# Crystals of space group Cm that contain nitrogen: Young's modulus, Poisson's ratio and transverse speed of sound

The table lists the Young's modulus, Poisson's ratio and transverse speed of sound of 14 crystals of space group Cm that contain nitrogen, all calculated with SevenNet-l3i5 in SevenNet.

| crystal | Young's modulus (GPa) | Poisson's ratio | transverse speed of sound (km/s) |
|---|---|---|---|
| Al3GaIn2As3N3 | 69.0 | 0.36 | 2.294 |
| HfGeN2O | 113.5 | 0.29 | 2.687 |
| La4B2N3O2 | 131.2 | 0.34 | 2.714 |
| YScGaN3 | 124.6 | 0.33 | 3.146 |
| AlGa5AsN5 | 157.6 | 0.30 | 3.321 |
| Ga6PN5 | 172.8 | 0.29 | 3.463 |
| Hf3Nb4C3N4 | 316.8 | 0.29 | 3.463 |
| Sc4AlGaN6 | 153.1 | 0.32 | 3.836 |
| TaNb2CN2 | 401.1 | 0.27 | 3.967 |
| Ta3Nb4VN8 | 415.9 | 0.27 | 3.980 |
| Sc4Al3GaIn2N10 | 230.9 | 0.31 | 4.038 |
| CrMoN2 | 354.7 | 0.30 | 4.166 |
| Al6PN5 | 204.9 | 0.29 | 5.079 |
| B6PN5 | 486.7 | 0.24 | 7.567 |

At 486.7 GPa, the Young's modulus of B6PN5 is the highest in the set. That of Al3GaIn2As3N3, 69.0 GPa, is the lowest. Crystals with a higher transverse speed of sound mostly have a higher Young's modulus as well. An exception is Al6PN5 against TaNb2CN2: Al6PN5 has the higher transverse speed of sound of the two (5.079 km/s against 3.967 km/s), yet its Young's modulus of 204.9 GPa is lower than that of TaNb2CN2 (401.1 GPa). Consider TaNb2CN2 and Sc4Al3GaIn2N10: the transverse speeds of sound are nearly equal, 3.967 km/s and 4.038 km/s, but the Young's moduli are 401.1 GPa and 230.9 GPa.